Here are calculated values for 11 crystals that contain fluorine, covering volume per atom and band gap, obtained with r2SCAN using the unnamed code.

| crystal | volume per atom (Å³) | band gap (eV) |
|---|---|---|
| MgCuH3F (Amm2) | 9.92 | 0.00 |
| YHF (half-Heusler) | 13.07 | 0.00 |
| Ti2Pb2N3F3 (Pmmm) | 13.08 | 0.21 |
| AlTlF4 (P4/mmm) | 13.99 | 4.75 |
| Li2ClF (P3m1) | 15.01 | 5.93 |
| Eu3In2O5F2 (I4/mmm) | 15.42 | 0.00 |
| Na3ClF2 (C2/c) | 15.68 | 5.81 |
| MgHfF6 (R-3) | 15.70 | 8.37 |
| LiNbF3 (P6_3/mmc) | 17.55 | 0.00 |
| KF (rock salt) | 18.80 | 6.91 |
| ZnSnPF (P4/mmm) | 18.83 | 0.00 |

Despite a very similar volume per atom, 15.42 Å³ and 15.70 Å³, the band gap of Eu3In2O5F2 (0.00 eV) is clearly different from that of MgHfF6 (8.37 eV). There is no obvious connection between the volume per atom and the band gap across these crystals.